## Calculated lattice parameter a, elastic constant C12 and shear modulus of crystals of space group P4_2/nmc

Calculations with MACE-MPA-0+D3(BJ) in MACE 0.3.16 give the lattice parameter a, elastic constant C12 and shear modulus of the 7 crystals of space group P4_2/nmc listed below. Unlike the other columns, the mean atomic mass comes from the chemical formula, not from the calculations.

```
crystal	mean atomic mass (u)	a (Å)	C12 (GPa)	shear modulus (GPa)
GeS2	45.58	3.485	3.75	9.60
SiS2	30.74	3.365	7.87	18.37
HfO2	70.16	3.573	250.09	57.35
HgI2	151.46	4.437	4.18	3.05
ZrO2	41.07	3.626	230.18	52.20
SnS2	60.94	3.785	12.15	13.14
CdI2	122.07	4.366	2.43	6.31
```

Of all entries, HfO2 shows the highest shear modulus and HgI2 the lowest shear modulus. There is a tendency for the shear modulus to be higher in crystals whose elastic constant C12 is higher. HgI2 and GeS2 go against the tendency. With 4.18 GPa against 3.75 GPa, the elastic constant C12 of HgI2 is higher, while its shear modulus, 3.05 GPa, is lower than that of GeS2, 9.60 GPa. The series SiS2 18.37 GPa, GeS2 9.60 GPa, SnS2 13.14 GPa replaces one element by the next one down its group. The shear modulus does not change in one direction along it.